## The minimum direct gap, electron affinity and ionisation energy of films that contain cadmium

We calculated the minimum direct gap, electron affinity and ionisation energy of 7 films that contain cadmium with PBE+D4, using CP2K, and collect the results here. Before these calculations, all structures had been relaxed with PBE.

```
crystal          crystal structure   film  minimum direct gap (eV)  electron affinity (eV)  ionisation energy (eV)
BaCd2Sb2(11-20)              P-3m1  9.7 Å                     0.68                    3.11                   3.792
CdAs(001)                     Pbca  8.2 Å                     0.74                    3.76                   4.453
Cd5Te2S3(100)                I-4m2  4.4 Å                     1.48                    3.76                   5.240
HgCdSe2(11-20)                P3m1  4.4 Å                     1.90                    3.78                   5.677
ZnCdHg2S4(010)                  Cm  8.2 Å                     1.25                    4.62                   5.866
ZnCdO2(11-20)                 P3m1  6.9 Å                     0.95                    4.89                   5.838
Cd3Br4F2(100)               I4/mmm  8.1 Å                     2.38                    4.95                   7.330
```

There is a tendency for the minimum direct gap and the ionisation energy to rise together, so a larger minimum direct gap usually comes with a higher ionisation energy. One exception is Cd5Te2S3(100), with a minimum direct gap of 1.48 eV and an ionisation energy of 5.240 eV, compared with ZnCdO2(11-20), with a minimum direct gap of 0.95 eV and an ionisation energy of 5.838 eV. Its minimum direct gap is larger, but its ionisation energy is lower. The minimum direct gap is largest for Cd3Br4F2(100), with 2.38 eV, and smallest for BaCd2Sb2(11-20), with 0.68 eV.